The table lists defect formation energy and maximum shift of a host atom for 9 point defects in crystals that contain cadmium, calculated with PET-MAD-S 1.6 in UPET 0.3.1.

<table>
<tr><th>crystal</th><th>crystal structure</th><th>defect</th><th>defect formation energy (eV)</th><th>max. shift of a host atom (Å)</th></tr>
<tr><td>Cd3HgSe4</td><td>Pm</td><td>Cd-on-Hg antisite, −1.2% biaxial strain in the (100) plane, cell of 32 atoms</td><td>-1.03</td><td>0.046</td></tr>
<tr><td>MgCdSeS</td><td>P3m1</td><td>S-on-Se antisite, cell of 36 atoms</td><td>-0.27</td><td>0.113</td></tr>
<tr><td>La2CdPd2</td><td>P4/mbm</td><td>Pd interstitial, cell of 31 atoms</td><td>0.03</td><td>0.537</td></tr>
<tr><td>SrCd2Sb2</td><td>P-3m1</td><td>H interstitial, cell of 46 atoms</td><td>1.09</td><td>0.442</td></tr>
<tr><td>Cd4SeS3</td><td>P3m1</td><td>Cu interstitial, cell of 33 atoms</td><td>1.11</td><td>0.144</td></tr>
<tr><td>ZnCd2Se2S</td><td>I-4m2</td><td>S interstitial, cell of 31 atoms</td><td>1.27</td><td>1.187</td></tr>
<tr><td>Cd3TeSeS</td><td>P3m1</td><td>Se interstitial, cell of 25 atoms</td><td>1.30</td><td>1.283</td></tr>
<tr><td>CdZnS2</td><td>P6_3mc</td><td>S interstitial, cell of 33 atoms</td><td>1.49</td><td>1.168</td></tr>
<tr><td>Zn2Cd2SeS3</td><td>Pm</td><td>S vacancy (site 3 of 3), cell of 31 atoms</td><td>2.46</td><td>0.686</td></tr>
</table>

Of all entries, the Se interstitial in Cd3TeSeS reaches the largest maximum shift of a host atom (1.283 Å), while the Cd-on-Hg antisite in Cd3HgSe4 has the smallest (0.046 Å). Crystals with a higher defect formation energy mostly have a larger maximum shift of a host atom as well. The trend breaks for the Cu interstitial in Cd4SeS3 and the Pd interstitial in La2CdPd2. Although the defect formation energy of the Cu interstitial in Cd4SeS3 is higher, at 1.11 eV against 0.03 eV, its maximum shift of a host atom of 0.144 Å is smaller than the 0.537 Å of the Pd interstitial in La2CdPd2. For the remaining entries the mean maximum shift of a host atom is 0.427 Å, against 1.014 Å for the 3 that contain zinc.